Defect formation energy, maximum shift of a host atom and outward shift of the neighbours of point defects in crystals that contain gallium

UPET was used to calculate defect formation energy, maximum shift of a host atom and outward shift of the neighbours at the PET-OMat-S level for 9 point defects in crystals that contain gallium, and the table reports the values obtained.

| crystal | crystal structure | defect | defect formation energy (eV) | max. shift of a host atom (Å) | mean outward shift of neighbours (Å) |
|---|---|---|---|---|---|
| AlGaIn2O6 | R3 | Ga-on-In antisite (site 1 of 2), cell of 40 atoms | −0.48 | 0.160 | −0.112 |
| Al2Ga3As3P2 | R3m | As-on-P antisite (next to 3 Al and 1 Ga), cell of 30 atoms | 0.22 | 0.068 | 0.065 |
| GaIn6Sb7 | R3m | In-on-Sb antisite (site 5 of 7), cell of 42 atoms | 1.22 | 0.034 | −0.007 |
| GaCuS2 | P4/mmm | Cu-on-S antisite (next to 2 Cu and 4 Ga), cell of 32 atoms | 1.80 | 0.096 | −0.038 |
| Al2GaIn2As5 | R3m | As-on-Al antisite (site 1 of 2), cell of 30 atoms | 1.90 | 0.156 | 0.127 |
| AlGaIn2As4 | R3m | Al-on-As antisite (next to 1 Ga and 3 In), cell of 32 atoms | 2.02 | 0.101 | 0.030 |
| GaInAsP | P3m1 | In vacancy (next to 4 As), cell of 35 atoms | 2.36 | 0.446 | −0.400 |
| Al3Ga3As4P2 | P3m1 | P vacancy (next to 1 Al and 3 Ga), cell of 35 atoms | 3.27 | 0.390 | −0.175 |
| Al4GaInP6 | C222 | P vacancy (next to 4 Al), cell of 23 atoms | 3.81 | 0.373 | −0.069 |

A larger maximum shift of a host atom is mostly accompanied by a smaller outward shift of the neighbours. Compare the As-on-Al antisite in Al2GaIn2As5 (maximum shift of a host atom 0.156 Å, outward shift of the neighbours 0.127 Å) with the In-on-Sb antisite in GaIn6Sb7 (maximum shift of a host atom 0.034 Å, outward shift of the neighbours −0.007 Å). Here the crystal with the larger maximum shift of a host atom has the larger outward shift of the neighbours. Maximum shift of a host atom ranges from 0.034 Å for the In-on-Sb antisite in GaIn6Sb7 to 0.446 Å for the In vacancy in GaInAsP.